Table of density of states near the Fermi level and substitution energy for point defects in crystals that contain titanium

For 11 point defects in crystals that contain titanium, the density of states near the Fermi level and substitution energy were calculated with PBEsol using Quantum ESPRESSO, and the results are collected in the table below.

```
crystal     crystal structure                                                            defect  DOS within 0.4 eV of the Fermi level (states/eV per atom)  substitution energy (eV)
ZrTiSeC                   R3m                                        Te-doped, cell of 28 atoms                                                       0.38                     1.612
Zr4Ti4N5                P-4m2                                        Pb-doped, cell of 26 atoms                                                       0.55                     2.295
HfTiN2                 P4/mmm  H-doped, +2% biaxial strain in the (001) plane, cell of 32 atoms                                                       0.41                     3.120
TiTaAlC                 P-3m1                                        In-doped, cell of 32 atoms                                                       0.32                     0.344
Sr2TiTaO6              P4/mmm                                        Ba-doped, cell of 40 atoms                                                       0.20                     0.108
Ti3Pt                   Pm-3n                                        Mg-doped, cell of 32 atoms                                                       1.14                     1.137
HfTi2N3                I4/mmm                                        Pb-doped, cell of 30 atoms                                                       0.39                     8.749
Na2Ti2Sb2O             I4/mmm                                        Mg-doped, cell of 35 atoms                                                       0.50                     0.354
TiMoC2                   R-3m                                         B-doped, cell of 28 atoms                                                       0.35                     0.124
TiNbS4                   Cmmm                                         P-doped, cell of 24 atoms                                                       0.41                     1.399
Ti2Ni            antifluorite                                        Mn-doped, cell of 24 atoms                                                       1.49                     0.100
```

Pb-doped HfTi2N3 tops the table for substitution energy with 8.749 eV, while Mn-doped Ti2Ni comes last with 0.100 eV. Within this set, knowing the substitution energy of a crystal says little about its density of states near the Fermi level. Averaged over the 3 crystals that contain nitrogen, the substitution energy is 4.721 eV. The remaining crystals average 0.647 eV. Defect energies are given for neutral defects, with atoms exchanged with the pure elements.